Here we look at 8 crystals that contain indium. Their density and volume per atom were calculated in VASP with LDA, and the table below shows the results.

| crystal | density (g/cm³) | volume per atom (Å³) |
|---|---|---|
| CsIn4Se3 (P4/mmm) | 5.432 | 31.681 |
| In3SbP2 (P3m1) | 5.293 | 27.615 |
| In6As5P (P3m1) | 5.598 | 27.053 |
| GaIn3As4 (R3m) | 5.667 | 26.147 |
| In3Ag2Au (Amm2) | 10.831 | 19.346 |
| Al2Ga3InN6 (Cm) | 5.599 | 11.418 |
| Sc3InN4 (Pmmm) | 5.629 | 11.273 |
| GaInO3 (R32) | 7.080 | 10.907 |

The density is highest for In3Ag2Au, at 10.831 g/cm³, and lowest for In3SbP2, at 5.293 g/cm³. On the whole, the density falls as the volume per atom rises: where the volume per atom is larger, the density is usually lower. You can see an exception in GaIn3As4 and Al2Ga3InN6: GaIn3As4 has the larger volume per atom of the two, 26.147 Å³ compared with 11.418 Å³, and still its density (5.667 g/cm³) is higher than that of Al2Ga3InN6 (5.599 g/cm³). You will find one more exception when you look at In3Ag2Au and Sc3InN4: the volume per atom of In3Ag2Au is larger, 19.346 Å³ against 11.273 Å³, while its density is still higher, 10.831 g/cm³ compared with 5.629 g/cm³. Although In3Ag2Au has the larger volume per atom, it is the denser of the two, because its atoms are heavier on average: 126.19 u against 38.21 u for Sc3InN4. Since density is the mean atomic mass divided by the volume per atom, this difference in mass accounts for the result.